This table lists the maximum atomic spin moment and volume per atom of 7 crystals of three elements. All values were calculated with PBEsol in CP2K 2026.2.

| crystal | max. spin moment of an atom (μB) | volume per atom (Å³) |
|---|---|---|
| NaCrO2 (R-3m) | 3.0 | 10.2 |
| AlFe2Mo (Heusler) | 0.5 | 12.1 |
| Ta4Co7Ge6 (Im-3m) | 0.6 | 13.2 |
| MnPtSb (half-Heusler) | 4.3 | 19.9 |
| NaCrS2 (P-3m1) | 3.2 | 17.7 |
| SrMn7O12 (Im-3) | 4.0 | 10.1 |
| Cr2HF (P-4m2) | 2.9 | 10.3 |

MnPtSb has the largest maximum atomic spin moment in the table, at 4.3 μB. AlFe2Mo has the smallest maximum atomic spin moment, at 0.5 μB. In this table, the maximum atomic spin moment and the volume per atom show no clear relation.